Computed maximum gap near the Fermi level, substitution energy and change in volume per atom for tantalum-doped crystals that contain oxygen

The values below are calculated with PBEsol in the unnamed code and cover the maximum gap near the Fermi level, substitution energy and change in volume per atom of 11 tantalum-doped crystals that contain oxygen.

```
crystal,crystal structure,defect,max. gap near the Fermi level (eV),substitution energy (eV),change in volume (%)
ZnCdSn2O6,R3,"Ta-doped, cell of 40 atoms",1.4,-3.20,0.8
SnO2,Pa-3,"Ta-doped, cell of 24 atoms",1.1,-2.92,1.2
Bi2SeO2,I4/mmm,"Ta-doped, cell of 25 atoms",0.9,-1.78,3.7
V2O5,Pmmn,"Ta-doped, cell of 28 atoms",1.5,-1.38,-2.1
NbVO5,Cm,"Ta-doped, cell of 28 atoms",1.7,-0.56,-0.3
ScVO4,I4_1/amd,"Ta-doped, cell of 36 atoms",2.7,-0.43,1.9
Ba3Nb2O8,R-3m,"Ta-doped, cell of 26 atoms",4.5,-0.39,0.1
ZrTi3O8,Pm,"Ta-doped, cell of 24 atoms",3.1,1.31,3.1
SrHfO3,Pnma,"Ta-doped, cell of 40 atoms",3.8,2.79,-0.5
ZrHf2TiO8,P-42m,"Ta-doped, cell of 48 atoms",3.3,2.93,-0.6
Y2O3,C2/m,"Ta-doped, cell of 45 atoms",3.5,4.96,-1.0
```

In most cases, the crystal with the higher substitution energy also has the larger maximum gap near the Fermi level. Compared with Ta-doped Ba3Nb2O8, Ta-doped ZrHf2TiO8 has a higher substitution energy (2.93 eV against −0.39 eV) but a smaller maximum gap near the Fermi level (3.3 eV against 4.5 eV), contrary to the trend. Another exception involves Ta-doped Bi2SeO2 and Ta-doped ZnCdSn2O6. The substitution energy of Ta-doped Bi2SeO2 is higher, at −1.78 eV compared with −3.20 eV, but its maximum gap near the Fermi level of 0.9 eV is smaller than the 1.4 eV of Ta-doped ZnCdSn2O6. With 4.5 eV, Ta-doped Ba3Nb2O8 tops the table in maximum gap near the Fermi level, and Ta-doped Bi2SeO2 comes last with 0.9 eV.

The defect energies describe neutral defects, with atoms exchanged with the pure elements.